The table lists the substitution energy, change in volume per atom, distance to the site's neighbours and maximum gap near the Fermi level of 10 point defects in crystals that contain copper, calculated with r2SCAN in the unnamed plane-wave code.

```
crystal        crystal structure                                                              defect  substitution energy (eV)  change in volume (%)  mean distance to neighbours (Å)  max. gap near the Fermi level (eV)
Al2CuAgTe4                   I-4                                           S-doped, cell of 32 atoms                    −0.699                 −2.29                            2.396                                1.51
CuIrGeS4                    Imma                                          Si-doped, cell of 28 atoms                    −0.855                 −1.13                            2.339                                0.86
Cu3AsS4                   Pmn2_1                                          Pb-doped, cell of 32 atoms                     0.924                  5.11                            2.808                                0.59
CuAg2PSe4                    I-4                                          Ge-doped, cell of 40 atoms                    −0.489                  0.57                            2.381                                0.57
ScInCu2O4                  P-3m1  Sn-doped, −1% biaxial strain in the (0001) plane, cell of 32 atoms                     1.295                  0.51                            2.105                                0.57
In4CuAg3Te8                  P-4                                          Cd-doped, cell of 32 atoms                     0.402                 −0.48                            2.830                                0.54
Ga2CuAgTe2Se2                 C2                                          Sb-doped, cell of 40 atoms                     1.108                 −0.09                            2.600                                0.44
Rb5CuSe3                   P-62m                                          Sb-doped, cell of 27 atoms                     2.334                  2.70                            2.502                                0.37
CuInS2                     I-42d                                          Fe-doped, cell of 32 atoms                     0.633                 −1.82                            2.314                                0.28
Cu2O                       Pn-3m                                          Mo-doped, cell of 48 atoms                     1.785                  1.33                            2.093                                0.27
```

- Most crystals with a larger maximum gap near the Fermi level show a lower substitution energy.
- An exception appears when Sn-doped ScInCu2O4 is compared with Fe-doped CuInS2. With a maximum gap near the Fermi level of 0.57 eV against 0.28 eV, Sn-doped ScInCu2O4 has the larger maximum gap near the Fermi level, while its substitution energy (1.295 eV) is higher than that of Fe-doped CuInS2 (0.633 eV).
- S-doped Al2CuAgTe4 has the largest maximum gap near the Fermi level in the set, 1.51 eV, while Mo-doped Cu2O has the smallest maximum gap near the Fermi level, 0.27 eV.
- For the 3 crystals that contain tellurium, the mean maximum gap near the Fermi level is 0.83 eV, against 0.50 eV for the rest.

Only neutral defects are included. Atoms added or removed are exchanged with the pure elements.